Calculated transverse speed of sound, estimated Vickers hardness and minimum optical phonon frequency for crystals of space group P-4m2

In this exercise we look at 7 crystals of space group P-4m2. Their transverse speed of sound, estimated Vickers hardness and minimum optical phonon frequency were calculated with PET-OMat-S, using UPET, and are listed in the table.

```json
[
  {"crystal": "Al2Ga3InP6", "transverse speed of sound (km/s)": 3.539, "estimated Vickers hardness (GPa)": 6.8, "min. optical phonon at Γ (cm⁻¹)": 60.01},
  {"crystal": "Ga2AsP", "transverse speed of sound (km/s)": 3.047, "estimated Vickers hardness (GPa)": 6.4, "min. optical phonon at Γ (cm⁻¹)": 83.63},
  {"crystal": "AlInAs2", "transverse speed of sound (km/s)": 2.610, "estimated Vickers hardness (GPa)": 4.7, "min. optical phonon at Γ (cm⁻¹)": 68.93},
  {"crystal": "Al2GaInSb4", "transverse speed of sound (km/s)": 2.258, "estimated Vickers hardness (GPa)": 3.7, "min. optical phonon at Γ (cm⁻¹)": 41.34},
  {"crystal": "InB3P4", "transverse speed of sound (km/s)": 4.170, "estimated Vickers hardness (GPa)": 10.1, "min. optical phonon at Γ (cm⁻¹)": 84.67},
  {"crystal": "Al3GaSb2As2", "transverse speed of sound (km/s)": 2.782, "estimated Vickers hardness (GPa)": 4.9, "min. optical phonon at Γ (cm⁻¹)": 53.94},
  {"crystal": "Si14GeC", "transverse speed of sound (km/s)": 4.860, "estimated Vickers hardness (GPa)": 9.3, "min. optical phonon at Γ (cm⁻¹)": 107.72}
]
```

On the whole, the transverse speed of sound is higher where the minimum optical phonon frequency is higher. Compare Ga2AsP with Al2Ga3InP6. The minimum optical phonon frequency of Ga2AsP is higher (83.63 cm⁻¹ against 60.01 cm⁻¹), while its transverse speed of sound is lower (3.047 km/s against 3.539 km/s).